Calculated minimum direct gap, surface energy and mean nearest-neighbour distance of films with (010) faces

Listed below are the minimum direct gap, surface energy and mean nearest-neighbour distance of 14 films with (010) faces. All values were calculated at the PBE level, with Quantum ESPRESSO used throughout.

| crystal | crystal structure | film | minimum direct gap (eV) | surface energy (J/m²) | mean nearest-neighbour distance (Å) |
|---|---|---|---|---|---|
| La2ScInO6(010) | P2_1/c | 8.6 Å | 2.7 | 1.05 | 2.154 |
| LaYO3(010) | P2_1/m | 7.6 Å | 3.1 | 1.00 | 2.224 |
| ZrHfO4(010) | Pmmn | 7.2 Å | 3.7 | 0.92 | 2.023 |
| AlGaInP3(010) | Cm | 6.0 Å | 0.9 | 0.77 | 2.390 |
| TiSiO4(010) | Cmmm | 6.4 Å | 1.5 | 0.67 | 1.794 |
| SiO2(010) | Cc | 4.4 Å | 5.4 | 0.53 | 1.640 |
| SnS(010) | Pnma | 8.1 Å | 1.2 | 0.33 | 2.570 |
| Zn5Te2SeS2(010) | Imm2 | 6.2 Å | 1.4 | 0.31 | 2.438 |
| TiO2(010) | Pnma | 3.8 Å | 3.6 | 0.30 | 1.820 |
| ZnWO4(010) | P2/c | 11.6 Å | 3.1 | 0.25 | 1.877 |
| Zn3Te2S(010) | Cm | 12.6 Å | 1.4 | 0.23 | 2.463 |
| Li2TaNbO6(010) | Amm2 | 10.0 Å | 3.0 | 0.18 | 1.896 |
| ZnHg2Se2S(010) | Cm | 8.5 Å | 0.9 | 0.17 | 2.436 |
| Cu2ICl(010) | Pmc2_1 | 14.0 Å | 1.0 | -0.04 | 2.399 |

Crystals with a larger mean nearest-neighbour distance tend to have a smaller minimum direct gap. Not every pair fits. For ZrHfO4(010) the mean nearest-neighbour distance is 2.023 Å and the minimum direct gap is 3.7 eV. For TiSiO4(010) they are 1.794 Å and 1.5 eV. The minimum direct gap of ZrHfO4(010) is larger, although its mean nearest-neighbour distance is larger. A mean minimum direct gap of 3.3 eV is obtained for the 8 crystals that contain oxygen, compared with 1.1 eV for the rest.